**The volume per atom and density of crystals that contain hafnium**

For this report I calculated the volume per atom and density of 9 crystals that contain hafnium with PBEsol, using Quantum ESPRESSO 7.5, and the results are collected in the table. I added the mean atomic mass for comparison. It is taken from the formula and is not an output of the calculations.

| crystal | mean atomic mass (u) | volume per atom (Å³) | density (g/cm³) |
|---|---|---|---|
| HfTiO (P2/c) | 80.79 | 13.527 | 9.92 |
| Zr2HfTiS2O6 (C2) | 47.41 | 16.329 | 4.82 |
| Zr3HfN4 (Cmmm) | 63.52 | 11.687 | 9.03 |
| Hf3C2N (Immm) | 95.58 | 11.965 | 13.27 |
| SrMgHfPbO6 (Pmm2) | 59.36 | 14.549 | 6.77 |
| HfTa3Si4 (Pmmn) | 104.21 | 15.793 | 10.96 |
| ZrHfSi2O8 (I-4) | 37.82 | 9.717 | 6.46 |
| HfPdSi (Pnma) | 104.33 | 15.860 | 10.92 |
| HfTa2Si6 (C222) | 78.77 | 14.737 | 8.88 |

- In general I found that a higher mean atomic mass goes together with a higher density, but not in every case.
- For HfPdSi and Hf3C2N, the relation is reversed. The mean atomic mass of HfPdSi is higher (104.33 u against 95.58 u), but its density is lower (10.92 g/cm³ against 13.27 g/cm³).
- Density is the mean atomic mass divided by the volume per atom. For HfPdSi the volume per atom is 15.860 Å³, and for Hf3C2N it is 11.965 Å³. This is why HfPdSi is less dense than Hf3C2N, even though its atoms are heavier.
- I found the highest density for Hf3C2N, at 13.27 g/cm³, while the lowest belongs to Zr2HfTiS2O6, at 4.82 g/cm³.